Computed mean nearest-neighbour distance, density and formation energy of crystals of space group P-6 that contain phosphorus

For 7 crystals of space group P-6 that contain phosphorus, I calculated the mean nearest-neighbour distance, density and formation energy with PET-OMat-S in UPET, and the results are in the table below.

| crystal | mean nearest-neighbour distance (Å) | density (g/cm³) | formation energy (eV/atom) |
|---|---|---|---|
| Ca3Ag3SbP2 | 2.83 | 5.27 | -0.71 |
| Ca6Ag6As5P | 2.83 | 5.53 | -0.77 |
| Ca3Hg3As2P | 2.93 | 6.91 | -0.60 |
| Mn3Ni3AsP2 | 2.30 | 7.41 | -0.48 |
| Ba3Hg3As2P | 3.16 | 7.43 | -0.65 |
| Fe6As2P | 2.30 | 7.90 | -0.17 |
| Hf3Ru3BiAsP | 2.57 | 12.26 | -0.59 |

Of all the crystals here, Hf3Ru3BiAsP has the highest density (12.26 g/cm³) and Ca3Ag3SbP2 the lowest (5.27 g/cm³). There is a tendency for a higher density to come with a higher formation energy.

Compare Ca6Ag6As5P with Ca3Ag3SbP2. The density of Ca6Ag6As5P is higher (5.53 g/cm³ against 5.27 g/cm³), and still its formation energy of -0.77 eV/atom is lower than that of Ca3Ag3SbP2, which is -0.71 eV/atom. Taking the 3 crystals that contain calcium, the mean density is 5.90 g/cm³, against 8.75 g/cm³ for the rest.